Table of change in volume per atom, substitution energy and distance to the site's neighbours for germanium-doped crystals that contain arsenic

The 18 germanium-doped crystals that contain arsenic in the table are listed with their change in volume per atom, substitution energy and distance to the site's neighbours. These were obtained from calculations with r2SCAN in the unnamed code.

| crystal | crystal structure | defect | change in volume (%) | substitution energy (eV) | mean distance to neighbours (Å) |
|---|---|---|---|---|---|
| BeSnAs2 | I-42d | Ge-doped, cell of 32 atoms | −1.4 | 0.190 | 2.477 |
| GaB5As6 | Cm | Ge-doped, cell of 36 atoms | −0.3 | 0.726 | 2.088 |
| Ga2CuAsSe2 | I-4m2 | Ge-doped, cell of 54 atoms | 0.1 | 0.961 | 2.382 |
| In4SbAs2P | P3m1 | Ge-doped, cell of 32 atoms | 0.2 | 1.008 | 2.603 |
| GaAs | Pa-3 | Ge-doped, cell of 32 atoms | −0.3 | 1.079 | 2.463 |
| TaNbAsP | Imm2 | Ge-doped, cell of 36 atoms | 0.1 | 1.139 | 2.615 |
| In6SbAs5 | Pm | Ge-doped, cell of 24 atoms | −0.1 | 1.358 | 2.611 |
| AlIn2As3 | P3m1 | Ge-doped, cell of 48 atoms | 0.0 | 1.380 | 2.596 |
| AlGa7As8 | Pm | Ge-doped, cell of 32 atoms | 0.1 | 1.465 | 2.421 |
| Th4AsP3 | Im-3m | Ge-doped, cell of 32 atoms | 0.1 | 1.543 | 3.090 |
| LuAsO4 | I4_1/amd | Ge-doped, cell of 48 atoms | 0.4 | 1.544 | 1.747 |
| AlIn5As6 | Cm | Ge-doped, cell of 24 atoms | 0.2 | 1.550 | 2.584 |
| AlGa3In2As6 | P3m1 | Ge-doped, cell of 48 atoms | 0.6 | 1.699 | 2.536 |
| Ga3AlAs4 | P-42m | Ge-doped, −1.2% biaxial strain in the (001) plane, cell of 32 atoms | 0.7 | 1.817 | 2.506 |
| TaNb3AsP3 | Cm | Ge-doped, cell of 24 atoms | 0.9 | 1.908 | 2.599 |
| AlGa3As2P2 | Cm | Ge-doped, cell of 32 atoms | 0.8 | 1.945 | 2.471 |
| Al7As5P2 | R3m | Ge-doped, cell of 42 atoms | 0.3 | 2.243 | 2.451 |
| Rb3As | P6_3/mmc | Ge-doped, cell of 24 atoms | 2.1 | 2.255 | 3.836 |

The change in volume per atom ranges from −1.4 % for Ge-doped BeSnAs2 to 2.1 % for Ge-doped Rb3As. In most cases, a crystal whose substitution energy is higher also has a larger change in volume per atom. Ge-doped AlIn2As3 and Ge-doped In4SbAs2P run against this tendency. Ge-doped AlIn2As3 has the higher substitution energy, 1.380 eV against 1.008 eV, but its change in volume per atom, 0.0 %, is smaller than the 0.2 % of Ge-doped In4SbAs2P. Defect energies are for neutral defects, with atoms exchanged with the pure elements.